Calculated longitudinal speed of sound, volume per atom and maximum zone-centre phonon frequency without LO shift of crystals that contain magnesium

For 10 crystals that contain magnesium, the table gives longitudinal speed of sound, volume per atom and maximum zone-centre phonon frequency without LO shift. The values come from MACE-MPA-0 calculations run in MACE.

| crystal | longitudinal speed of sound (km/s) | volume per atom (Å³) | max. phonon at Γ, no LO shift (cm⁻¹) |
|---|---|---|---|
| Mg5CuO6 (Cmmm) | 8.422 | 9.6 | 506.9 |
| Mg4ZrSiO8 (C2/m) | 8.116 | 11.1 | 687.1 |
| MgCu5O6 (Cm) | 5.351 | 11.7 | 526.2 |
| CaMgZnN2 (P2/c) | 7.091 | 12.9 | 518.6 |
| LaMg2SbO6 (R-3) | 6.759 | 13.2 | 676.5 |
| Mg2ZnPd (P4/mmm) | 4.384 | 16.7 | 257.8 |
| MgZrS3 (Cm) | 3.849 | 22.5 | 397.4 |
| KMgHBr2 (Pmmm) | 4.034 | 23.9 | 1163.2 |
| Mg4TeSe2S (Pm) | 4.604 | 27.9 | 295.0 |
| SrMgTe2 (P4/mmm) | 3.859 | 33.1 | 159.2 |

Crystals with a higher longitudinal speed of sound mostly have a smaller volume per atom. Compare Mg4TeSe2S with MgZrS3. Mg4TeSe2S has the higher longitudinal speed of sound, 4.604 km/s against 3.849 km/s, and still its volume per atom of 27.9 Å³ is larger than the 22.5 Å³ of MgZrS3.